In the table below are the density and lattice parameter a of 6 crystals with the rock-salt structure. These values were not taken from elsewhere but calculated by us with PBE in VASP 6.6.1. We list the mean atomic mass only for reference, since it follows from the chemical formula and not from the calculations.

\begin{tabular}{lrrr}
\hline
crystal & density (g/cm³) & mean atomic mass (u) & a (Å) \\
\hline
MnSi & 4.85 & 41.51 & 4.845 \\
CaRu & 5.13 & 70.57 & 5.674 \\
ZnC & 6.04 & 38.70 & 4.398 \\
LaBi & 7.83 & 173.94 & 6.656 \\
TaBr & 10.83 & 130.43 & 5.428 \\
HfB & 11.11 & 94.65 & 4.836 \\
\hline
\end{tabular}

Looking across the table, the lattice parameter a and the mean atomic mass mostly move together, so that a larger lattice parameter a usually comes with a higher mean atomic mass. This tendency does not hold everywhere. MnSi has a larger lattice parameter a than HfB (4.845 Å against 4.836 Å), yet its mean atomic mass of 41.51 u is lower than the 94.65 u of HfB. The largest lattice parameter a in the table belongs to LaBi (6.656 Å), and the smallest to ZnC (4.398 Å).